# Surface energy and band gap of films that contain phosphorus

Listed here are 13 films that contain phosphorus together with their surface energy and band gap, each value having been calculated at the PBEsol level in GPAW 26.7.0.

<table>
<tr><th>crystal</th><th>crystal structure</th><th>film</th><th>surface energy (J/m²)</th><th>band gap (eV)</th></tr>
<tr><td>InBP2(11-20)</td><td>R3m</td><td>7.3 Å</td><td>0.3</td><td>0.5</td></tr>
<tr><td>InSb2P3(11-20)</td><td>P-6m2</td><td>6.9 Å</td><td>0.3</td><td>0.0</td></tr>
<tr><td>Ba2P(10-11)</td><td>R-3m</td><td>11.7 Å</td><td>0.4</td><td>0.0</td></tr>
<tr><td>SnP3(10-11)</td><td>R-3m</td><td>5.4 Å</td><td>0.4</td><td>0.0</td></tr>
<tr><td>B2PN(11-20)</td><td>R3m</td><td>10.1 Å</td><td>0.6</td><td>0.0</td></tr>
<tr><td>ZnP2(001)</td><td>P4_32_12</td><td>13.8 Å</td><td>0.6</td><td>1.4</td></tr>
<tr><td>Ga3As2P(100)</td><td>I-4m2</td><td>4.0 Å</td><td>0.6</td><td>1.6</td></tr>
<tr><td>CaGeBP(100)</td><td>P4/nmm</td><td>4.0 Å</td><td>0.7</td><td>0.0</td></tr>
<tr><td>Al3As2P(010)</td><td>Cc</td><td>11.9 Å</td><td>0.9</td><td>0.9</td></tr>
<tr><td>CuP2(001)</td><td>P2_1/c</td><td>6.9 Å</td><td>1.4</td><td>0.0</td></tr>
<tr><td>Li3P(10-10)</td><td>P6_3/mmc</td><td>10.9 Å</td><td>1.5</td><td>0.4</td></tr>
<tr><td>BP(10-10)</td><td>wurtzite</td><td>11.0 Å</td><td>1.7</td><td>0.5</td></tr>
<tr><td>PtP2(001)</td><td>Pa-3</td><td>8.5 Å</td><td>1.7</td><td>0.0</td></tr>
</table>

The band gap and the surface energy show no evident connection across these crystals.